The mean nearest-neighbour distance and minimum direct gap shown for these 14 films with (0001) faces come from PBEsol calculations run in VASP.

```
crystal        crystal structure                     film  mean nearest-neighbour distance (Å)  minimum direct gap (eV)
Al2O3(0001)                    –  13 Å, Al at the surface                                 1.82                      4.9
Lu2O3(0001)                P-3m1                   11.3 Å                                 2.20                      4.1
La2O3(0001)                P-3m1                   18.1 Å                                 2.41                      4.0
SiO2(0001)                P3_221                   12.7 Å                                 1.60                      3.8
AlGaO3(0001)                 R-3                    8.8 Å                                 1.85                      3.7
Ga2O3(0001)                    –   9 Å, Ga at the surface                                 1.88                      2.9
Y2O3(0001)                  R-3c                   10.0 Å                                 2.16                      2.6
GaP(0001)                   R-3m                    6.4 Å                                 2.25                      2.1
ScAl5O9(0001)                  –  13 Å, Sc at the surface                                 1.85                      1.9
Bi2O3(0001)                 R-3c                    4.6 Å                                 2.15                      1.9
Si3N4(0001)                    –    7 Å, N at the surface                                 1.68                      1.9
SnO2(0001)                P3_121                    8.3 Å                                 1.96                      1.8
In2O3(0001)                    –  10 Å, In at the surface                                 2.08                      1.4
Te(0001)                  P3_221                    6.0 Å                                 3.03                      1.0
```

Of the crystals listed, Te(0001) has the largest mean nearest-neighbour distance, at 3.03 Å, and SiO2(0001) the smallest, at 1.60 Å. The mean nearest-neighbour distance does not follow the minimum direct gap in any clear way here.